# Films that contain scandium: density of states near the Fermi level, work function and mean nearest-neighbour distance

We consider 9 films that contain scandium. Their density of states near the Fermi level, work function and mean nearest-neighbour distance were calculated with the unnamed code at the r2SCAN level and are listed below.

```
crystal,crystal structure,film,DOS within 0.2 eV of the Fermi level (states/eV per atom),work function (eV),mean nearest-neighbour distance (Å)
ScNbB2(100),Pmn2_1,4.7 Å,0.480,3.471,2.0485
YScPb(100),I4/mmm,6.7 Å,1.239,3.498,3.1277
Sc5NiAg4(110),P4/mmm,9.3 Å,0.921,3.502,2.7564
ScOs2(10-10),P6_3/mmc,13.4 Å,1.042,3.625,2.6313
ScNbSi2(010),Pmc2_1,15.6 Å,0.515,3.758,2.5257
Sc6In2O(111),Fm-3m,20.5 Å,1.176,3.898,2.4288
ScWO4(010),Cmmm,13.9 Å,0.420,4.318,1.9657
ScPd7As2(100),I4/mmm,6.0 Å,0.469,4.370,2.5331
Sc3Ga2In5N10(010),–,"8 Å, Ga at the surface",0.195,4.959,2.1530
```

- The density of states near the Fermi level is highest for YScPb(100), at 1.239 states/eV per atom, and lowest for Sc3Ga2In5N10(010), at 0.195 states/eV per atom.
- On the whole, the crystals with the higher density of states near the Fermi level are also those with the larger mean nearest-neighbour distance.
- Sc6In2O(111) and Sc5NiAg4(110) form an exception: with density of states near the Fermi level values of 1.176 states/eV per atom and 0.921 states/eV per atom, the mean nearest-neighbour distance of Sc6In2O(111) (2.4288 Å) is smaller than that of Sc5NiAg4(110) (2.7564 Å).